For 16 selenium vacancies, I give the gap between filled and empty levels and defect formation energy below. These are calculated values, obtained with PBEsol as implemented in Quantum ESPRESSO 7.5.

| crystal | crystal structure | defect | gap between filled and empty levels (eV) | defect formation energy (eV) |
|---|---|---|---|---|
| HgSe | zinc blende | Se vacancy, cell of 31 atoms | 0.24 | 1.161 |
| Mg3HgSeS3 | Pm | Se vacancy, cell of 31 atoms | 1.83 | 1.469 |
| ZnCd2SeS2 | P3m1 | Se vacancy (site 2 of 2), cell of 35 atoms | 0.98 | 1.989 |
| Mg5ZnCdSe7 | Imm2 | Se vacancy (site 2 of 7), cell of 27 atoms | 0.81 | 2.623 |
| Hg6Te3Se2S | P3m1 | Se vacancy (site 1 of 2), cell of 35 atoms | 0.00 | 1.643 |
| MnSe | NiAs type | Se vacancy, cell of 35 atoms | 0.00 | 3.149 |
| WSe2 | – | Se vacancy, sheet, cell of 35 atoms | 1.21 | 1.936 |
| WTeSe | – | Se vacancy, sheet, cell of 35 atoms | 1.15 | 3.174 |
| TiHg4GeSe8 | C2 | Se vacancy (site 3 of 4), cell of 27 atoms | 0.98 | 1.628 |
| PbSe | I4/mmm | Se vacancy, +1% biaxial strain in the (001) plane, cell of 31 atoms | 0.00 | 2.306 |
| YHSe | P-6m2 | Se vacancy, cell of 23 atoms | 0.60 | 4.200 |
| Se | P3_121 | Se vacancy, cell of 26 atoms | 0.00 | 1.225 |
| Zn2Cd4Se3S3 | P3m1 | Se vacancy (next to 4 Cd), cell of 35 atoms | 0.76 | 2.229 |
| NaPt2Se3 | P6_3mc | Se vacancy (site 1 of 2), cell of 23 atoms | 0.00 | 2.737 |
| CdHgSeS | R3m | Se vacancy, cell of 27 atoms | 0.97 | 1.480 |
| Te5Se7 | P1 | Se vacancy (site 5 of 7), cell of 35 atoms | 0.00 | 0.989 |

The gap between filled and empty levels does not follow the defect formation energy in any clear way here.

The defects are neutral, and their energies are for atoms exchanged with the pure elements.